For 7 crystals that contain oxygen, volume per atom and density were calculated with PET-MAD-S 1.6, using UPET. The atomic mass column is taken from the chemical formula alone.

| crystal | structure | mean atomic mass (u) | volume per atom (Å³) | density (g/cm³) |
|---|---|---|---|---|
| SrZrO3 | Imma | 45 | 13.893 | 5.422 |
| LaBi2ClO4 | P4/mmm | 82 | 17.918 | 7.603 |
| CoPdSO | R3m | 53 | 12.649 | 7.004 |
| WSi2GeO8 | C2/m | 37 | 9.114 | 6.691 |
| La2Hf2O7 | Fd-3m | 68 | 14.139 | 7.973 |
| Ti2ZnGeO6 | R3 | 33 | 11.029 | 4.964 |
| LaAlO3 | I4/mcm | 43 | 10.795 | 6.580 |

A larger volume per atom is mostly found in crystals whose mean atomic mass is higher. An exception: CoPdSO has a higher mean atomic mass than SrZrO3 (53 u against 45 u), while its volume per atom is smaller (12.649 Å³ against 13.893 Å³). Of all crystals here, LaBi2ClO4 has the largest volume per atom and WSi2GeO8 the smallest.

Some of these crystals exist only on paper. Calculations like these do not tell whether all of them can be made.